The ionisation energy, electron affinity and band gap shown in the table for 6 sheets that contain chlorine are not measured but computed, using rev-vdW-DF2 as implemented in CP2K.

```
crystal            form  ionisation energy (eV)  electron affinity (eV)  band gap (eV)
HfTiN2Cl2  single layer                     6.6                   5.433            1.2
NbS2Cl2    single layer                     5.8                   4.240            1.6
ZnCdCl4    single layer                     8.1                   4.090            4.0
ZnCl2          3 layers                     8.0                   3.837            4.1
Mg3Br4Cl2  single layer                     8.2                   3.240            4.9
MgCl2      single layer                     8.8                   2.964            5.9
```

The table suggests that the ionisation energy runs against the electron affinity, so that a larger electron affinity generally goes along with a lower ionisation energy. A counterexample is provided by HfTiN2Cl2, whose electron affinity of 5.433 eV is larger than the 4.240 eV of NbS2Cl2, while its ionisation energy (6.6 eV) is nevertheless higher than the 5.8 eV of NbS2Cl2. MgCl2 stands out with an ionisation energy of 8.8 eV, the highest in the table, while the ionisation energy of NbS2Cl2, at 5.8 eV, is the lowest.